Listed here are 9 crystals with the zinc-blende structure with their lattice parameter a, Fermi velocity and density of states near the Fermi level. These are calculated values, obtained with r2SCAN in VASP, not measurements. The mean atomic mass listed here follows from the formula alone and is not an output of the calculations.

```json
[
  {"crystal": "HfN", "a (Å)": 4.8819, "mean atomic mass (u)": 96, "mean Fermi velocity (×10⁵ m/s)": 7.85, "DOS within 0.2 eV of the Fermi level (states/eV per atom)": 0.30},
  {"crystal": "ZrN", "a (Å)": 4.9614, "mean atomic mass (u)": 53, "mean Fermi velocity (×10⁵ m/s)": 6.94, "DOS within 0.2 eV of the Fermi level (states/eV per atom)": 0.33},
  {"crystal": "TiN", "a (Å)": 4.5839, "mean atomic mass (u)": 31, "mean Fermi velocity (×10⁵ m/s)": 5.48, "DOS within 0.2 eV of the Fermi level (states/eV per atom)": 0.39},
  {"crystal": "CoSi", "a (Å)": 5.0510, "mean atomic mass (u)": 44, "mean Fermi velocity (×10⁵ m/s)": 6.06, "DOS within 0.2 eV of the Fermi level (states/eV per atom)": 0.46},
  {"crystal": "NiSb", "a (Å)": 5.6523, "mean atomic mass (u)": 90, "mean Fermi velocity (×10⁵ m/s)": 7.21, "DOS within 0.2 eV of the Fermi level (states/eV per atom)": 0.79},
  {"crystal": "TaSn", "a (Å)": 6.2918, "mean atomic mass (u)": 150, "mean Fermi velocity (×10⁵ m/s)": 3.26, "DOS within 0.2 eV of the Fermi level (states/eV per atom)": 0.95},
  {"crystal": "NiSe", "a (Å)": 5.2835, "mean atomic mass (u)": 69, "mean Fermi velocity (×10⁵ m/s)": 5.50, "DOS within 0.2 eV of the Fermi level (states/eV per atom)": 0.97},
  {"crystal": "SnSb", "a (Å)": 6.8337, "mean atomic mass (u)": 120, "mean Fermi velocity (×10⁵ m/s)": 4.61, "DOS within 0.2 eV of the Fermi level (states/eV per atom)": 0.99},
  {"crystal": "NbS", "a (Å)": 5.4797, "mean atomic mass (u)": 62, "mean Fermi velocity (×10⁵ m/s)": 4.07, "DOS within 0.2 eV of the Fermi level (states/eV per atom)": 1.19}
]
```

The lattice parameter a and the density of states near the Fermi level tend to go together here. Where the lattice parameter a is larger, the density of states near the Fermi level is mostly higher as well. Compare NiSb with NiSe: the lattice parameter a of NiSb is larger (5.6523 Å against 5.2835 Å), while its density of states near the Fermi level is lower (0.79 states/eV per atom against 0.97 states/eV per atom). This runs against the tendency. Consider TiN 0.39 states/eV per atom, ZrN 0.33 states/eV per atom, HfN 0.30 states/eV per atom. Here one element moves down its group while the rest stay the same, and the density of states near the Fermi level decreases each time.